## Calculated elastic constant C12, lattice parameter a, elastic constant C44 and shear modulus for crystals of space group P4mm that contain carbon

Calculated elastic constant C12, lattice parameter a, elastic constant C44 and shear modulus of 14 crystals of space group P4mm that contain carbon (PET-OMat-S, UPET 0.3.1).

| crystal | C12 (GPa) | a (Å) | C44 (GPa) | shear modulus (GPa) |
|---|---|---|---|---|
| Ti3Ta3C4N2 | 218.0 | 3.11 | 135 | 167 |
| Nb2Cr2CN | 210.9 | 3.10 | 110 | 136 |
| TaNbV2CN3 | 231.1 | 3.03 | 66 | 117 |
| TaNbW2CN3 | 353.3 | 3.05 | 39 | 103 |
| Nb3Mo3CN5 | 340.3 | 3.05 | 33 | 98 |
| Ga2Fe3Co3C | 91.3 | 3.74 | 97 | 83 |
| Cd2Fe3Co3C2 | 112.6 | 3.85 | 68 | 80 |
| Cd2Fe3Ni3C2 | 117.9 | 3.86 | 58 | 68 |
| Mn3Cd2Ni3C2 | 91.0 | 3.91 | 57 | 63 |
| V2CdC2 | 91.5 | 3.83 | 1 | 22 |
| CsLu2AsC | 41.1 | 4.64 | 6 | 15 |
| CsY2AsC | 37.0 | 4.79 | 5 | 14 |
| KIn2SbC | 40.4 | 4.67 | 8 | 10 |
| KIn2AsC | 37.5 | 4.38 | 4 | 8 |

As the lattice parameter a rises, the elastic constant C12 mostly falls. Cd2Fe3Ni3C2 is an exception: its lattice parameter a is larger than that of Ga2Fe3Co3C (3.86 Å against 3.74 Å), yet its elastic constant C12 is higher (117.9 GPa against 91.3 GPa). At 4.79 Å, the lattice parameter a of CsY2AsC is the largest lattice parameter a in the table. At 3.03 Å, that of TaNbV2CN3 is the smallest lattice parameter a. The lattice parameter a hardly separates Ti3Ta3C4N2 (3.11 Å) from TaNbW2CN3 (3.05 Å), while the elastic constant C12 does, at 218.0 GPa and 353.3 GPa.

Calculations of this kind cannot tell whether each crystal can be made, and some of them exist only on paper.